## Calculated density of states near the Fermi level and density for crystals that contain cadmium

The following values of density of states near the Fermi level and density were obtained by calculation for 7 crystals that contain cadmium. All calculations used PBE as implemented in CP2K. As a rule, PBE gives somewhat large volumes and hence somewhat low densities.

| crystal | DOS within 0.2 eV of the Fermi level (states/eV per atom) | density (g/cm³) |
|---|---|---|
| MgCdSn2Se4 (Cmmm) | 0.148 | 5.606 |
| CdHg3Te2S2 (P4/mmm) | 0.508 | 8.274 |
| AlCdNi6C2 (P4/mmm) | 0.564 | 7.660 |
| CdCu2PbTe4 (I-42m) | 0.290 | 6.101 |
| Cd6SiGeO2 (Imm2) | 0.198 | 6.711 |
| AlCdNiCu (F-43m) | 0.398 | 7.518 |
| Sr2AlCdBi4 (I-4m2) | 0.251 | 7.366 |

As a tendency, the crystals whose density of states near the Fermi level is higher also show a higher density. An exception is found in AlCdNi6C2 and CdHg3Te2S2: the density of states near the Fermi level of AlCdNi6C2 is higher (0.564 states/eV per atom against 0.508 states/eV per atom), but its density of 7.660 g/cm³ is lower than the 8.274 g/cm³ of CdHg3Te2S2. Of all entries, AlCdNi6C2 has the highest density of states near the Fermi level (0.564 states/eV per atom) and MgCdSn2Se4 the lowest (0.148 states/eV per atom).